**Table of work function and density of states near the Fermi level for films with (010) faces**

Calculated values only: work function and density of states near the Fermi level of 6 films with (010) faces, obtained with SIESTA 5.4.2 at the vdW-DF-C09 level. All calculations start from structures relaxed with PBE.

```
crystal,crystal structure,film,work function (eV),DOS within 0.2 eV of the Fermi level (states/eV per atom)
HgPd2Pt(010),C2/m,8.7 Å,4.576,1.11
HfVSi4(010),Amm2,8.9 Å,4.320,0.51
Al2CoCu(010),Pmc2_1,15.3 Å,4.351,0.49
TiTaO4(010),Cmmm,10.2 Å,4.319,0.44
TiSiGe(010),Imm2,8.7 Å,4.168,0.44
ZrGa2(010),Cmmm,13.0 Å,3.742,0.35
```

Between ZrGa2(010) (0.35 states/eV per atom) and HgPd2Pt(010) (1.11 states/eV per atom) lies the whole spread of density of states near the Fermi level in this table. The density of states near the Fermi level mostly follows the work function: the larger the one, the higher the other, with some exceptions. Al2CoCu(010) and HfVSi4(010) go against this: Al2CoCu(010) has the larger work function (4.351 eV against 4.320 eV), yet its density of states near the Fermi level is lower, 0.49 states/eV per atom against 0.51 states/eV per atom.